For 13 crystals that contain tin we calculated the densities of states near the Fermi level with AM05 in SIESTA 5.4.2, and the results are in the table below. The crystal structures had been relaxed with r2SCAN before these calculations. Unlike the other columns, the mean atomic mass needs no calculation beyond the formula.

| crystal | DOS within 0.2 eV of the Fermi level (states/eV per atom) | mean atomic mass (u) |
|---|---|---|
| CdSnPbTe3 (P3m1) | 0.1 | 137 |
| Ge3Sn (P2_1/m) | 0.1 | 84 |
| Si4GeSnC4 (P3m1) | 0.1 | 35 |
| Ta4SnPbC4 (P3m1) | 0.2 | 110 |
| Ag3Au3Sn2 (R-3m) | 0.2 | 144 |
| Ta4GeSnC4 (P3m1) | 0.3 | 96 |
| MnAg2Sn (Heusler) | 0.3 | 97 |
| NiCuAg2Sn4 (C2/m) | 0.4 | 102 |
| MnPt2Sn (Heusler) | 0.5 | 141 |
| Co2NiCuSn4 (C2/m) | 0.6 | 89 |
| InNi3Cu3Sn (Pmm2) | 0.8 | 75 |
| Co3Au3Sn2 (R-3m) | 1.0 | 126 |
| InNi3Pd3Sn (Pmm2) | 1.2 | 91 |

The mean density of states near the Fermi level is 0.8 states/eV per atom for the 4 crystals that contain nickel and 0.3 states/eV per atom for all other crystals in the table. The density of states near the Fermi level and the mean atomic mass show no obvious trend against each other in this set.